# Results for crystals of the Cu3Au type that contain fluorine: density and volume per atom

The following 8 crystals of the Cu3Au type that contain fluorine are shown with density and volume per atom. The calculations used PBE and were run in VASP. The mean atomic mass is not a calculated result. It follows from the formula.

| crystal | density (g/cm³) | mean atomic mass (u) | volume per atom (Å³) |
|---|---|---|---|
| Co3F | 7.0 | 48.95 | 11.7 |
| V3F | 5.5 | 42.96 | 12.9 |
| Ir3F | 17.4 | 148.91 | 14.2 |
| Zn3F | 5.8 | 53.78 | 15.4 |
| Hf3F | 11.5 | 138.62 | 19.9 |
| Cd3F | 7.1 | 89.06 | 20.8 |
| In3F | 6.4 | 90.86 | 23.5 |
| Pb3F | 10.1 | 160.15 | 26.3 |

A higher mean atomic mass goes with a larger volume per atom in most cases here. This does not hold for Ir3F and Cd3F. Ir3F has the higher mean atomic mass of the two, 148.91 u against 89.06 u. Its volume per atom of 14.2 Å³ is smaller than the 20.8 Å³ of Cd3F. The volume per atom is largest for Pb3F (26.3 Å³) and smallest for Co3F (11.7 Å³).